The table below lists the band gaps of 11 crystals of space group P3m1, calculated at the HSE06 level with PySCF. Structural relaxation was carried out separately, with r2SCAN+D3(BJ), prior to these calculations. The mean atomic mass is derived from the formula, not from the calculations.

| crystal | mean atomic mass (u) | band gap (eV) |
|---|---|---|
| HfSnS4 | 70.91 | 2.06 |
| ZrSnS4 | 56.36 | 1.80 |
| GaIn3S4 | 67.80 | 1.58 |
| W2Se3S | 106.11 | 1.40 |
| Ga3InSe4 | 79.98 | 1.35 |
| TiSnS4 | 49.14 | 1.20 |
| GaIn3Se3S | 85.39 | 1.16 |
| AlGaIn2Te4 | 104.59 | 1.05 |
| GaIn3Se4 | 91.26 | 0.97 |
| GeSeS | 61.22 | 0.67 |
| GeSnSe3S | 76.72 | 0.65 |

HfSnS4 shows the largest band gap in the table, at 2.06 eV, whilst GeSnSe3S shows the smallest, at 0.65 eV. For this set of crystals, knowing the mean atomic mass gives little guide to the band gap. In the series TiSnS4 1.20 eV, ZrSnS4 1.80 eV, HfSnS4 2.06 eV, one element is replaced by the next one down its group, and the band gap increases every time.